This entry collects minimum direct gaps for 6 crystals of space group C2/m. The values come from r2SCAN+D3(BJ)-ATM calculations carried out in the unnamed plane-wave code. Before these calculations, the structures had been relaxed using PBE+D3(BJ). The mean atomic mass is not a calculated result but follows directly from the formula.

```
crystal    mean atomic mass (u)  minimum direct gap (eV)
HfPt2S6                   84.56                      1.3
NbSe2Br2                  82.13                      0.9
HfPt2Se6                 115.83                      0.9
As2Te3                   106.53                      0.6
BiSbTe3                  142.71                      0.3
BiSbTe2Se                132.98                      0.2
```

On the whole, the minimum direct gap tends to be smaller where the mean atomic mass is higher. HfPt2S6 does not follow this pattern: its mean atomic mass is higher than that of NbSe2Br2 (84.56 u against 82.13 u), yet its minimum direct gap is larger (1.3 eV against 0.9 eV). Of the crystals listed, HfPt2S6 has the largest minimum direct gap (1.3 eV) and BiSbTe2Se the smallest (0.2 eV). The 3 crystals that contain tellurium have a mean minimum direct gap of 0.4 eV. For the remainder the mean is 1.0 eV.